The minimum optical phonon frequency and band gap of 10 crystals that contain oxygen were obtained from PBEsol calculations performed with the unnamed code and are collected in the table.

| crystal | structure | min. optical phonon at Γ (cm⁻¹) | band gap (eV) |
|---|---|---|---|
| Sc2TaN3O | Immm | -347.8 | 0.00 |
| VPbO2 | R-3m | 33.1 | 0.00 |
| SrPdS2O | Cmcm | -97.1 | 0.00 |
| Hf3PbO8 | Immm | 53.6 | 1.36 |
| MgZrAl2O6 | P4/mmm | -238.3 | 1.95 |
| SrTi2GeO6 | P4/mmm | -200.3 | 1.96 |
| Zr2TiGeO8 | I-4 | 149.8 | 3.22 |
| HfGeO4 | C2/m | 79.6 | 3.44 |
| NbGaO4 | C2/m | 106.7 | 3.60 |
| RbBe2BO3F2 | R32 | 71.9 | 6.05 |

Where the band gap is larger, the minimum optical phonon frequency is mostly higher too. A departure from this tendency is seen for MgZrAl2O6 and VPbO2. Although the band gap of MgZrAl2O6 (1.95 eV) is larger than that of VPbO2 (0.00 eV), its minimum optical phonon frequency is lower, at -238.3 cm⁻¹ against 33.1 cm⁻¹. Of all entries, Zr2TiGeO8 has the highest minimum optical phonon frequency and Sc2TaN3O the lowest, with 149.8 cm⁻¹ and -347.8 cm⁻¹ respectively. Imaginary phonon frequencies are represented in the table by negative numbers. When at least one is found, the structure cannot be regarded as stable in this form.